### Density of states near the Fermi level, volume per atom and Fermi velocity across crystals of two elements

We calculate the density of states near the Fermi level, volume per atom and Fermi velocity of 8 crystals of two elements with PW91, using GPAW, and collect the results in the table below. The mean atomic mass is fixed by the formula and needs no calculation.

| crystal | structure | DOS within 0.2 eV of the Fermi level (states/eV per atom) | volume per atom (Å³) | mean Fermi velocity (×10⁵ m/s) | mean atomic mass (u) |
|---|---|---|---|---|---|
| ScB2 | P6/mmm | 0.31 | 10.02 | 5.9 | 22 |
| VNi3 | I4/mmm | 0.70 | 11.24 | 2.6 | 57 |
| Cu3Sn | Fm-3m | 0.21 | 14.73 | 12.4 | 77 |
| TaGa | P4/mmm | 0.43 | 16.75 | 6.1 | 125 |
| TiGe | P6_3/mmc | 0.29 | 21.61 | 3.3 | 60 |
| LaSi2 | P6/mmm | 0.71 | 21.77 | 5.8 | 65 |
| TaGe | P6_3/mmc | 0.84 | 22.24 | 3.9 | 127 |
| CsRb | P4/mmm | 0.98 | 102.28 | 4.5 | 109 |

Of all crystals listed, CsRb shows the largest volume per atom, at 102.28 Å³, while ScB2 shows the smallest, at 10.02 Å³. The volume per atom mostly increases along with the mean atomic mass: a higher mean atomic mass usually comes with a larger volume per atom. The tendency does not hold for Cu3Sn and TiGe. With a mean atomic mass of 77 u, Cu3Sn exceeds TiGe (60 u) in this respect, but its volume per atom of 14.73 Å³ is smaller than that of TiGe, which is 21.61 Å³.